The table below lists the defect formation energy and maximum gap near the Fermi level of 12 point defects in crystals that contain scandium, calculated with PBEsol in the unnamed code.

```json
[
  {"crystal": "Y3Sc2Al3O12", "crystal structure": "Ia-3d", "defect": "Sc-on-Al antisite, cell of 80 atoms", "defect formation energy (eV)": -0.473, "max. gap near the Fermi level (eV)": 4.53},
  {"crystal": "ScAlGa2O6", "crystal structure": "R3", "defect": "Al-on-Sc antisite, cell of 40 atoms", "defect formation energy (eV)": 1.415, "max. gap near the Fermi level (eV)": 3.78},
  {"crystal": "Sc2O3", "crystal structure": "Ia-3", "defect": "O vacancy, cell of 39 atoms", "defect formation energy (eV)": 0.522, "max. gap near the Fermi level (eV)": 2.96},
  {"crystal": "ScZn3AlO6", "crystal structure": "R3m", "defect": "O vacancy (site 2 of 6), cell of 32 atoms", "defect formation energy (eV)": 3.835, "max. gap near the Fermi level (eV)": 2.45},
  {"crystal": "ScInCdO4", "crystal structure": "R3m", "defect": "Sc-on-Cd antisite, cell of 49 atoms", "defect formation energy (eV)": -5.459, "max. gap near the Fermi level (eV)": 1.51},
  {"crystal": "ScInO3", "crystal structure": "R3c", "defect": "Cu interstitial, cell of 41 atoms", "defect formation energy (eV)": 3.764, "max. gap near the Fermi level (eV)": 1.33},
  {"crystal": "Sc3InN4", "crystal structure": "R-3m", "defect": "Sc vacancy (site 1 of 2), cell of 31 atoms", "defect formation energy (eV)": 9.795, "max. gap near the Fermi level (eV)": 1.03},
  {"crystal": "ScGaCu2O4", "crystal structure": "P-3m1", "defect": "Ga-on-Sc antisite, cell of 32 atoms", "defect formation energy (eV)": 4.315, "max. gap near the Fermi level (eV)": 1.01},
  {"crystal": "ScAlN2", "crystal structure": "C2/m", "defect": "Al vacancy (site 2 of 2), cell of 23 atoms", "defect formation energy (eV)": 7.730, "max. gap near the Fermi level (eV)": 0.96},
  {"crystal": "YSc2Ga2N5", "crystal structure": "R-3m", "defect": "Y-on-Sc antisite, cell of 30 atoms", "defect formation energy (eV)": 0.768, "max. gap near the Fermi level (eV)": 0.91},
  {"crystal": "Sc2Se3", "crystal structure": "R-3", "defect": "Sc interstitial, cell of 41 atoms", "defect formation energy (eV)": -2.140, "max. gap near the Fermi level (eV)": 0.62},
  {"crystal": "Y3Sc4N7", "crystal structure": "C2/m", "defect": "F interstitial, cell of 43 atoms", "defect formation energy (eV)": -0.524, "max. gap near the Fermi level (eV)": 0.23}
]
```

The maximum gap near the Fermi level and the defect formation energy show no clear relation in this table. Averaged over the 4 crystals that contain nitrogen, the defect formation energy is 4.442 eV, compared with 0.722 eV for the remaining crystals. The defect formation energy ranges from -5.459 eV for the Sc-on-Cd antisite in ScInCdO4 to 9.795 eV for the Sc vacancy in Sc3InN4. The defect energies are for neutral defects, with atoms exchanged with the pure elements.